The table below collects the mean nearest-neighbour distance and formation energy for 9 crystals that contain lead. Every value comes from an r2SCAN calculation carried out in VASP 6.6.1.

```
crystal             mean nearest-neighbour distance (Å)  formation energy (eV/atom)
Ge2Pb (P3m1)                                      2.597                       0.206
Si7PbC8 (F-43m)                                   1.906                      −0.028
Na2SnPb (P6_3/mmc)                                3.174                      −0.165
Ge4PbTe2Se3 (I4mm)                                2.682                      −0.171
ThCoPb (P-62m)                                    2.882                      −0.250
Cd2SnPb2Te5 (R3m)                                 3.141                      −0.415
ZnPbTeS (R3m)                                     2.649                      −0.478
Cd2Pb2TeSe2S (Pm)                                 2.791                      −0.590
ScTaPb2O6 (Pmm2)                                  2.050                      −2.605
```

No clear trend connects the mean nearest-neighbour distance with the formation energy here. Of all entries, Ge2Pb has the highest formation energy, at 0.206 eV/atom, while ScTaPb2O6 has the lowest formation energy, at −2.605 eV/atom.